## Calculated maximum shift of a host atom and defect formation energy of point defects in crystals that contain lead

The table below lists the maximum shift of a host atom and defect formation energy of 6 point defects in crystals that contain lead, calculated with SevenNet-l3i5+D3(BJ) in SevenNet 0.13.0.

```
crystal     crystal structure                                                                      defect  max. shift of a host atom (Å)  defect formation energy (eV)
ZrHfPb2O6                 R3m                                  Pb vacancy (site 1 of 2), cell of 29 atoms                          0.206                           4.5
Pb2I3Br                  P3m1                                                Br vacancy, cell of 23 atoms                          0.142                           2.3
NbAlPb2O6              P4/mmm                                           Al interstitial, cell of 31 atoms                          0.312                           1.5
Cd2PbTe2Se                 Cm                                  Cd vacancy (site 4 of 4), cell of 35 atoms                          0.325                           1.1
BaPbF6                   R-3m  F interstitial, +1.6% biaxial strain in the (0001) plane, cell of 25 atoms                          0.920                           0.5
HfTiPb2O6                Amm2                                         Hf-on-Pb antisite, cell of 30 atoms                          0.941                          -2.3
```

As a rule, the larger the maximum shift of a host atom, the lower the defect formation energy, though not without exceptions. An exception is the Pb vacancy in ZrHfPb2O6: its maximum shift of a host atom is larger than that of the Br vacancy in Pb2I3Br (0.206 Å against 0.142 Å), yet its defect formation energy is higher (4.5 eV against 2.3 eV). The maximum shift of a host atom ranges from 0.142 Å for the Br vacancy in Pb2I3Br up to 0.941 Å for the Hf-on-Pb antisite in HfTiPb2O6. The defect energies are for neutral defects, with atoms exchanged with the pure elements.